A table of maximum atomic spin moments for crystals of space group I4mm that contain platinum

Below you will find 6 crystals of space group I4mm that contain platinum, together with their maximum atomic spin moments. These numbers were calculated using FLEUR MaX-R8.1 and PBEsol. The mean atomic mass is fixed by the formula alone, so it does not depend on the calculations.

```
crystal,max. spin moment of an atom (μB),mean atomic mass (u)
EuPtGe3,6.6,113.0
FeCoPt,2.7,103.3
Al8CoPtRh4Ru2,0.4,67.7
MnCoPt,2.7,103.0
AlCoPtRu2,1.3,96.6
Al4CoNiPt2,0.4,77.0
```

There is a tendency here: the higher the mean atomic mass, the larger the maximum atomic spin moment. It does not hold for every pair. Among the crystals in the table, 3 contain aluminium. Their mean maximum atomic spin moment is 0.7 μB, whereas the mean for the others is 4.0 μB.